Results for crystals of space group Pmmm that contain cobalt, maximum atomic spin moment, lattice parameter b and lattice parameter a

Here are calculated values for 7 crystals of space group Pmmm that contain cobalt, covering maximum atomic spin moment, lattice parameter b and lattice parameter a, obtained with WC using SIESTA.

```
crystal     max. spin moment of an atom (μB)  b (Å)   a (Å)
BaSrCoNiO5                             2.318   5.48  3.7216
BaSrMnCoO5                             3.002   5.43  3.8220
FeCoNiPt                               2.858   3.62  3.5948
FeCoNiPd                               2.858   3.59  3.5766
MnFe2CoNi8                             3.284   3.52  3.4879
FeCo3                                  2.545   3.48  2.4801
MnFeCoNi                               1.816   3.47  3.4655
```

There is a general tendency for the lattice parameter a to be larger where the lattice parameter b is larger, with some exceptions. The trend breaks for BaSrCoNiO5 relative to BaSrMnCoO5, where a larger lattice parameter b (5.48 Å rather than 5.43 Å) comes with a lattice parameter a that is smaller, namely 3.7216 Å rather than 3.8220 Å. FeCo3 and MnFeCoNi are close in lattice parameter b (3.48 Å compared with 3.47 Å) while their lattice parameter a values, 2.4801 Å and 3.4655 Å, are well apart. The lattice parameter b spans from 3.47 Å for MnFeCoNi up to 5.48 Å for BaSrCoNiO5. Calculations like these do not tell us whether all of these crystals can actually be made, and some of them exist only on paper.